Listed below are the net spin moment per atom, degree of spin polarisation near the Fermi level and density of states near the Fermi level of 9 crystals of space group P3m1, as calculated with LDA in GPAW 26.7.0. The geometries come from an earlier relaxation with rev-vdW-DF2. Mean atomic masses are derived from the formulas and do not come from the calculations.

| crystal | net moment per atom (μB) | degree of spin polarisation (%) | DOS within 0.2 eV of the Fermi level (states/eV per atom) | mean atomic mass (u) |
|---|---|---|---|---|
| MnIn2GeTe5 | 0.46 | 6.84 | 0.5 | 111 |
| HfVPtSe6 | 0.13 | 65.49 | 0.4 | 100 |
| HfVSnSe6 | 0.12 | 63.84 | 0.4 | 91 |
| VPbAsN | 0.22 | 15.82 | 0.6 | 87 |
| VPtSe3S | 0.20 | 76.16 | 0.5 | 86 |
| ZrVSnSe6 | 0.12 | 61.52 | 0.4 | 82 |
| TiVSnSe6 | 0.12 | 42.85 | 0.4 | 77 |
| ZrNbVS6 | 0.11 | 22.99 | 0.5 | 47 |
| ZrTiVS6 | 0.11 | 46.77 | 0.3 | 42 |

Sorting by mean atomic mass brings out a trend: the net spin moment per atom is mostly larger where the mean atomic mass is higher, even if not in every case. Not every pair follows this. HfVPtSe6 has a higher mean atomic mass than VPbAsN, 100 u against 87 u, yet its net spin moment per atom is smaller: 0.13 μB against 0.22 μB.